### Crystals of space group Pmma that contain gold: calculated density and volume per atom

For 6 crystals of space group Pmma that contain gold, the density and volume per atom given below were calculated with r2SCAN using VASP 6.6.1. The formula alone fixes the mean atomic mass, so this column is not a calculated result.

| crystal | mean atomic mass (u) | density (g/cm³) | volume per atom (Å³) |
|---|---|---|---|
| Ni3AuSn4 | 105.99 | 9.6 | 18.43 |
| CdAu | 154.69 | 13.6 | 18.87 |
| InAu3O2 | 122.95 | 10.6 | 19.28 |
| Cu3AuSn4 | 107.81 | 9.0 | 19.85 |
| Ag3AuSn4 | 124.43 | 8.9 | 23.12 |
| AuTe2I | 144.77 | 7.5 | 31.92 |

Crystals with a larger volume per atom mostly have a lower density. The tendency does not hold for CdAu and Ni3AuSn4. Although CdAu has the larger volume per atom, 18.87 Å³ compared with 18.43 Å³, its density of 13.6 g/cm³ is higher than the 9.6 g/cm³ of Ni3AuSn4. Density is the ratio of mean atomic mass to volume per atom. For CdAu the volume per atom is larger than for Ni3AuSn4, but the mass is larger by more: 154.69 u against 105.99 u. Hence CdAu is the denser crystal. Of all entries, AuTe2I has the largest volume per atom (31.92 Å³) and Ni3AuSn4 has the smallest (18.43 Å³).